### Table of band gap, electron affinity and ionisation energy for films with (11-20) faces

For 7 films with (11-20) faces, HSE06@PBE calculations in GPAW yield the band gap, electron affinity and ionisation energy shown in the table. Before these runs, r2SCAN relaxes each crystal structure.

```
crystal         crystal structure             film  band gap (eV)  electron affinity (eV)  ionisation energy (eV)
SiC(11-20)               wurtzite  9.2 Å, H-capped            3.8                     1.8                     5.7
AlInAs2(11-20)                R3m            4.2 Å            2.4                     3.4                     5.8
ZnCdSe2(11-20)                R3m            4.1 Å            3.0                     3.4                     6.4
Mg2PCl(11-20)               P-6m2            9.0 Å            2.7                     2.9                     5.5
K2PtC2(11-20)               P-3m1           12.7 Å            1.1                     2.1                     3.2
AgHF2(11-20)                 R-3m            5.5 Å            4.1                     3.5                     7.5
KClO3(11-20)                  R3m           17.1 Å            6.6                     0.8                     7.4
```

A higher ionisation energy usually goes with a larger band gap in this set. AlInAs2(11-20) and SiC(11-20) go the other way. AlInAs2(11-20) has the higher ionisation energy, 5.8 eV against 5.7 eV, and still its band gap is smaller, 2.4 eV against 3.8 eV. The ionisation energy ranges from 3.2 eV for K2PtC2(11-20) up to 7.5 eV for AgHF2(11-20). AgHF2(11-20) and KClO3(11-20) agree closely in ionisation energy at 7.5 eV and 7.4 eV, but their band gaps of 4.1 eV and 6.6 eV are clearly apart.